Crystals of space group Cm: effective hole mass, effective electron mass and formation energy

We calculated the effective hole mass, effective electron mass and formation energy of 12 crystals of space group Cm with PBEsol, using Quantum ESPRESSO. The values are collected below. Only the mean atomic mass is not a calculated value. It is derived from the formula.

| crystal | hole mass (mₑ) | electron mass (mₑ) | mean atomic mass (u) | formation energy (eV/atom) |
|---|---|---|---|---|
| YSc2Al3N6 | 0.54 | 0.34 | 29 | -1.539 |
| AlGa2As3 | 0.12 | 0.05 | 65 | -0.352 |
| Al3InO6 | 2.84 | 0.34 | 29 | -2.651 |
| GaAlSb2 | 0.11 | 0.06 | 85 | -0.112 |
| Cs2BrClO6 | 2.56 | 1.01 | 48 | -0.800 |
| Al5Ga3N8 | 0.64 | 0.26 | 29 | -1.159 |
| Al3InN4 | 0.61 | 0.24 | 31 | -1.063 |
| Mg3CdTe4 | 0.36 | 0.15 | 87 | -0.706 |
| GaInBN3 | 0.38 | 0.21 | 40 | -0.396 |
| Na4SiGeO6 | 3.71 | 0.45 | 24 | -2.114 |
| Rb3TaNb2O9 | 1.85 | 0.72 | 51 | -2.586 |
| ScAlGaIn3N6 | 0.39 | 0.16 | 48 | -0.602 |

Crystals with a larger effective hole mass mostly have a larger effective electron mass as well. Compare Al3InO6 and Rb3TaNb2O9: the effective hole mass of Al3InO6 is larger (2.84 mₑ against 1.85 mₑ), while its effective electron mass of 0.34 mₑ is smaller than the 0.72 mₑ of Rb3TaNb2O9. At the two ends of the effective electron mass range are Cs2BrClO6, with 1.01 mₑ, and AlGa2As3, with 0.05 mₑ.